Calculated formation energy, volume per atom and density for crystals of space group Pmm2

With LDA in the unnamed plane-wave code, the formation energy, volume per atom and density were calculated for 18 crystals of space group Pmm2. The results are listed in the table.

\begin{tabular}{lrrr}
\hline
crystal & formation energy (eV/atom) & volume per atom (Å³) & density (g/cm³) \\
\hline
TiSnPbC & 0.41 & 20.9 & 7.6 \\
HfSnPbC & 0.39 & 22.3 & 9.6 \\
Cu3Ag3Sn2 & 0.04 & 15.6 & 10.0 \\
NiCu7Ag2Pd2 & 0.01 & 12.3 & 10.5 \\
Fe2CoNi5Pt4 & -0.09 & 11.9 & 14.4 \\
Fe2Ni5PdPt4 & -0.10 & 12.3 & 14.6 \\
Ti2TaCu6Pt3 & -0.18 & 13.3 & 13.0 \\
AlGa3SbN3 & -0.47 & 15.1 & 5.5 \\
Ti2TaPt3Rh6 & -0.76 & 13.9 & 14.7 \\
RbTiSeS & -1.07 & 29.6 & 3.4 \\
CsTiSeS & -1.07 & 31.1 & 3.9 \\
KTiSeS & -1.08 & 28.2 & 2.9 \\
TiSnSeO2 & -1.79 & 16.3 & 5.7 \\
TiSnSO2 & -1.95 & 14.7 & 5.2 \\
MgSnO2 & -2.00 & 16.0 & 4.5 \\
TiVPb2O6 & -2.40 & 11.4 & 8.9 \\
Ta3SbO10 & -2.72 & 13.5 & 7.3 \\
BaZr2PbO6 & -3.21 & 14.2 & 7.3 \\
\hline
\end{tabular}

On the whole, the volume per atom is smaller in crystals whose density is higher. The trend is not without exceptions. Against this tendency, the volume per atom of HfSnPbC (22.3 Å³) is larger than that of TiSnSO2 (14.7 Å³), although HfSnPbC has a higher density (9.6 g/cm³ against 5.2 g/cm³). A larger volume per atom is found for HfSnPbC than for TiSnSO2. Even so, HfSnPbC is denser. Density is the mean atomic mass divided by the volume per atom, and the mean atomic mass of HfSnPbC is 129 u, against 46 u for TiSnSO2. The heavier atoms are the reason. At the top of the range in volume per atom stands CsTiSeS, with 31.1 Å³. At the bottom stands TiVPb2O6, with 11.4 Å³.